### Table of longitudinal speed of sound, Poisson's ratio and volume per atom for crystals that contain titanium

The table below lists the longitudinal speed of sound, Poisson's ratio and volume per atom of 8 crystals that contain titanium, calculated with PBEsol in VASP.

| crystal | longitudinal speed of sound (km/s) | Poisson's ratio | volume per atom (Å³) |
|---|---|---|---|
| HfTiC2 (P4/mmm) | 7.3 | 0.204 | 11.159 |
| HfTi2CN2 (P-3m1) | 7.8 | 0.214 | 10.272 |
| Ti3PbB (Pm-3m) | 5.7 | 0.242 | 15.941 |
| TiCrN (P3m1) | 8.3 | 0.256 | 10.595 |
| Ti2Sn (P6_3/mmc) | 5.6 | 0.280 | 17.679 |
| TiF2 (fluorite) | 6.9 | 0.290 | 11.039 |
| TiIrAs (half-Heusler) | 5.2 | 0.341 | 16.899 |
| TiRe (CsCl type) | 5.2 | 0.345 | 14.638 |

Looking at the volume per atom, HfTi2CN2 is at the low end of the table with 10.272 Å³ and Ti2Sn at the high end with 17.679 Å³. As a rule, the longitudinal speed of sound goes down as the volume per atom goes up, though not in every case. It does not hold for Ti2Sn and TiRe. Here the crystal with the larger volume per atom, Ti2Sn (17.679 Å³ against 14.638 Å³), is also the one whose longitudinal speed of sound is higher (5.6 km/s against 5.2 km/s).